**Calculated values of maximum shift of a host atom, outward shift of the neighbours and defect formation energy across point defects in crystals that contain tin**

The table below collects the maximum shift of a host atom, outward shift of the neighbours and defect formation energy for 13 point defects in crystals that contain tin. Every value comes from a PBEsol calculation carried out in GPAW.

<table>
<tr><th>crystal</th><th>crystal structure</th><th>defect</th><th>max. shift of a host atom (Å)</th><th>mean outward shift of neighbours (Å)</th><th>defect formation energy (eV)</th></tr>
<tr><td>Si3SnC4</td><td>P-43m</td><td>Si vacancy, cell of 31 atoms</td><td>0.3</td><td>0.20</td><td>7.584</td></tr>
<tr><td>Ge6SnC</td><td>P3m1</td><td>Sn vacancy, cell of 31 atoms</td><td>0.6</td><td>0.37</td><td>3.363</td></tr>
<tr><td>Cu2ZnSnS4</td><td>I-4</td><td>Sn vacancy, cell of 31 atoms</td><td>0.2</td><td>-0.11</td><td>3.276</td></tr>
<tr><td>Si3Ge5Sn2</td><td>I-4m2</td><td>Sn vacancy, cell of 29 atoms</td><td>0.5</td><td>-0.45</td><td>2.115</td></tr>
<tr><td>Si7Sn</td><td>Pm</td><td>Sn vacancy, −1% biaxial strain in the (001) plane, cell of 31 atoms</td><td>0.7</td><td>-0.48</td><td>2.077</td></tr>
<tr><td>Hf2Sn2SeS7</td><td>Cm</td><td>S vacancy (site 3 of 5), cell of 23 atoms</td><td>0.5</td><td>0.16</td><td>2.016</td></tr>
<tr><td>W2SnSe2S4</td><td>–</td><td>Sn-on-Se antisite (8-fold site), sheet, cell of 27 atoms</td><td>0.6</td><td>-0.06</td><td>1.942</td></tr>
<tr><td>Ca3Zr3Sn2C2</td><td>P-4m2</td><td>Sn-on-Zr antisite (site 2 of 2), cell of 30 atoms</td><td>0.1</td><td>0.02</td><td>1.687</td></tr>
<tr><td>Ge3SnTe4</td><td>Cm</td><td>Sn vacancy, cell of 31 atoms</td><td>0.4</td><td>-0.04</td><td>0.764</td></tr>
<tr><td>GeSn2C</td><td>R3m</td><td>Sn-on-Ge antisite, cell of 28 atoms</td><td>0.1</td><td>0.12</td><td>0.664</td></tr>
<tr><td>SnTe</td><td>R-3m</td><td>Te-on-Sn antisite, +0.75% biaxial strain in the (0001) plane, cell of 32 atoms</td><td>0.1</td><td>0.06</td><td>0.620</td></tr>
<tr><td>CdSnO3</td><td>R32</td><td>Sn-on-Cd antisite, cell of 30 atoms</td><td>0.3</td><td>-0.14</td><td>0.385</td></tr>
<tr><td>Ge3Sn3N8</td><td>Imm2</td><td>Ge-on-Sn antisite (4-fold site), cell of 28 atoms</td><td>0.1</td><td>-0.11</td><td>-0.226</td></tr>
</table>

- The outward shift of the neighbours ranges from -0.48 Å for the Sn vacancy in Si7Sn up to 0.37 Å for the Sn vacancy in Ge6SnC.
- There is no evident connection between the outward shift of the neighbours and the defect formation energy of the crystals listed here.
- Averaged over the 4 crystals that contain carbon, the outward shift of the neighbours is 0.18 Å. For the remaining crystals the mean is -0.13 Å.

Every defect is treated as neutral, and its energy is given for the exchange of atoms with the pure elements.